The gap between filled and empty levels, maximum atomic spin moment and change in volume per atom in the following table are calculated values. They were obtained with r2SCAN in the unnamed code for 14 point defects in crystals that contain manganese.

\begin{tabular}{lrrrrr}
\hline
crystal & crystal structure & defect & gap between filled and empty levels (eV) & max. spin moment of an atom (μB) & change in volume (\%) \\
\hline
MnGa2Se4 & I-4 & 25\% Ge & 0.00 & 4.364 & 1.077 \\
MgMnCr4Se8 & F-43m & Cd-doped, cell of 28 atoms & 0.00 & 4.330 & 1.836 \\
MnCd3Te4 & Pmm2 & Sb-doped, cell of 32 atoms & 0.00 & 4.390 & -0.298 \\
La2MgMnO6 & R-3 & Li-doped, cell of 40 atoms & 0.00 & 2.528 & -0.723 \\
Li2MnN2 & P-3m1 & 12.5\% C & 0.02 & 2.679 & 1.526 \\
MnCdSe2 & Cm & P-doped, cell of 32 atoms & 0.04 & 4.295 & -1.153 \\
Rb2MnS2 & Ibam & Cu-doped, cell of 30 atoms & 0.10 & 4.210 & -1.461 \\
MnNiHO3 & Cmc2\_1 & Ag-doped, cell of 24 atoms & 0.26 & 3.362 & 2.098 \\
MnIn2O4 & spinel & N-doped, cell of 28 atoms & 0.34 & 4.077 & -0.755 \\
LiVMnO4 & Cmcm & 4.17\% N & 0.40 & 4.043 & -1.035 \\
MnAlO3 & P-1 & Zn-doped, cell of 30 atoms & 0.51 & 3.254 & -1.098 \\
Li2MnO3 & C2/m & F-doped, cell of 36 atoms & 0.80 & 3.163 & 1.606 \\
Cs2MnTe2 & C2/c & Fe-doped, cell of 30 atoms & 0.95 & 4.350 & -0.430 \\
MnBi2Se4 & C2/m & Sb-doped, cell of 28 atoms & 0.97 & 4.419 & 0.130 \\
\hline
\end{tabular}

The gap between filled and empty levels does not follow the change in volume per atom in any clear way here.